**Summary of effective hole mass and minimum direct gap for crystals of four elements**

This memo covers 10 crystals of four elements. Their effective hole mass and minimum direct gap were calculated with SIESTA 5.4.2 using RPBE, and the results are tabulated below. All structures were first relaxed at the PBEsol level.

```
crystal            hole mass (mₑ)  minimum direct gap (eV)
LaYAl2O6 (I-42m)            1.121                     3.77
Li2TaNbO6 (R3)              2.012                     3.51
BaZrAl2O6 (R32)             1.082                     3.14
ZrSnPb2O6 (P4mm)            1.051                     2.66
MgZn3CdS5 (R3m)             0.610                     2.12
Ba2WPbO6 (I4/m)             0.423                     2.06
MgCd3Se3S (R3m)             0.336                     1.28
AlGa6As4P3 (R3m)            0.201                     1.19
VGaPb2O6 (Pmm2)             0.578                     1.03
ScGa3In2N6 (P3m1)           0.535                     0.87
```

Crystals whose effective hole mass is larger mostly show a larger minimum direct gap as well. VGaPb2O6 and Ba2WPbO6 are an exception: the effective hole mass of VGaPb2O6 is larger (0.578 mₑ against 0.423 mₑ), but its minimum direct gap of 1.03 eV is smaller than that of Ba2WPbO6 (2.06 eV). The 3 crystals that contain gallium have a mean minimum direct gap of 1.03 eV, against 2.65 eV for the remainder. At the top of the range for minimum direct gap is LaYAl2O6, with 3.77 eV. At the bottom is ScGa3In2N6, with 0.87 eV.

The calculations do not indicate which of these crystals can be made. Some have so far been described only on paper.